### Record of formation energy and density of states near the Fermi level for crystals that contain bismuth

Below: formation energy and density of states near the Fermi level for 13 crystals that contain bismuth, as calculated with PBE+D3(BJ) in VASP.

```
crystal	formation energy (eV/atom)	DOS within 0.2 eV of the Fermi level (states/eV per atom)
CuBiTe2 (P-4m2)	0.18	0.08
HgBiO2 (P2_1/m)	-0.80	0.09
Li2AuBi (F-43m)	-0.47	0.12
Zn2BiBr (P3m1)	-0.10	0.18
Be2BiCl (P3m1)	0.23	0.18
TaBi2SbBr2 (P-6m2)	-0.06	0.47
BiSbAs2Cl2 (P-6m2)	0.04	0.53
ScBi3Te2Se (R3m)	-0.29	0.53
HgBiO2 (R-3m)	-0.65	0.56
VBiS4 (P-6m2)	-0.32	0.68
NbBi2SbI2 (P-6m2)	0.05	0.71
BiSe (zinc blende)	0.14	0.72
BiTe (P6_3/mmc)	0.18	0.82
```

In this table, knowing the density of states near the Fermi level of a crystal said little about its formation energy. The highest density of states near the Fermi level in the table was found for BiTe, at 0.82 states/eV per atom. The lowest density of states near the Fermi level was that of CuBiTe2, at 0.08 states/eV per atom. The calculations left open whether each of these crystals can be made. Some were only ever described on paper.